The volume per atom and maximum atomic spin moment listed here for 18 crystals that contain mercury are calculated values (PBE, VASP 6.6.1). Mean atomic masses come from the chemical formulas, not from the calculations.

| crystal | volume per atom (Å³) | max. spin moment of an atom (μB) | mean atomic mass (u) |
|---|---|---|---|
| GdHgPb (P6_3/mmc) | 27.5 | 6.81 | 188.35 |
| MnHgS2 (Cm) | 23.9 | 4.16 | 79.91 |
| MnHg (CsCl type) | 18.1 | 3.82 | 127.76 |
| Mn2HgSn (Pmmm) | 18.2 | 3.46 | 107.29 |
| Zn2Cr7Al2Hg4 (Fd-3m) | 16.9 | 3.33 | 90.07 |
| Mn2HgSi (P4/mmm) | 14.3 | 2.42 | 84.64 |
| Al2Co6Hg3 (P6_3/mcm) | 15.0 | 1.62 | 91.76 |
| TmHg (CsCl type) | 26.3 | 1.28 | 184.76 |
| Ta3Mn8Hg (Cm) | 13.3 | 1.26 | 98.58 |
| Ca5Co2Hg (I4/mcm) | 27.5 | 1.24 | 64.86 |
| CdCo2Hg3 (Cmmm) | 20.4 | 1.16 | 138.67 |
| CuHg2Ru (P4/mmm) | 17.1 | 1.08 | 141.45 |
| Tl2Ni9Hg (I4mm) | 13.4 | 0.33 | 94.80 |
| Tl3Ni13Hg6 (P-3m1) | 15.4 | 0.00 | 117.26 |
| CaNiHg (Pnma) | 21.0 | 0.00 | 99.79 |
| InNi3Hg (P6_3/mmc) | 15.4 | 0.00 | 98.30 |
| Ni7Hg5B3 (Pmma) | 13.3 | 0.00 | 96.42 |
| Rb6NiHgBi4 (Pmmn) | 46.5 | 0.00 | 134.00 |

Mean maximum atomic spin moment: 0.06 μB for the 6 crystals that contain nickel, 2.64 μB for the remaining ones. Here the volume per atom gives no clear indication of the maximum atomic spin moment. Compared with measurement, PBE volumes are usually a little too large and PBE densities a little too low.